### Density of states near the Fermi level and work function across films with (010) faces

Here we have 16 films with (010) faces, and the table gives their density of states near the Fermi level and work function as we calculate them with PBEsol in Quantum ESPRESSO 7.5. We don't relax the structures in these runs. That step uses PBE, a different method, and happens first.

| crystal | crystal structure | film | DOS within 0.2 eV of the Fermi level (states/eV per atom) | work function (eV) |
|---|---|---|---|---|
| Nb2Se3(010) | P2_1/m | 6.9 Å | 0.46 | 4.9 |
| NiPdSiGe(010) | – | 12 Å, Ge at the surface | 0.54 | 4.8 |
| MoAsP(010) | Cmc2_1 | 11.6 Å | 0.35 | 4.8 |
| NiPtSi2(010) | – | 12 Å, Pt at the surface | 0.51 | 4.8 |
| TaWMo(010) | Fmm2 | 9.2 Å | 0.74 | 4.7 |
| TaNbAsP(010) | Imm2 | 6.8 Å | 0.64 | 4.7 |
| Ni2SiGe(010) | P2_1/m | 6.9 Å | 0.45 | 4.7 |
| WMo2(010) | Fmmm | 11.2 Å | 0.78 | 4.7 |
| NbWMo(010) | Fmm2 | 4.6 Å | 1.09 | 4.6 |
| NbWSi4(010) | – | 12 Å, Si at the surface | 0.46 | 4.4 |
| TiAl2(010) | Cmmm | 18.2 Å | 0.46 | 4.3 |
| CaSb2(010) | P2_1/m | 10.7 Å | 0.61 | 4.0 |
| TiNbGe2(010) | Cmmm | 9.5 Å | 0.70 | 3.9 |
| ZrSi(010) | Pnma | 5.7 Å | 0.42 | 3.8 |
| Ba2AlAs(010) | Amm2 | 12.7 Å | 0.81 | 2.9 |
| BaPb(010) | Cmcm | 19.4 Å | 0.40 | 2.1 |

If we plot density of states near the Fermi level against work function for these crystals, we get no clear pattern. Averaging the density of states near the Fermi level over the 4 crystals that contain tungsten gives 0.77 states/eV per atom. Over the remaining crystals it gives 0.53 states/eV per atom. If we scan the density of states near the Fermi level column, NbWMo(010) comes out on top and MoAsP(010) ends up at the bottom.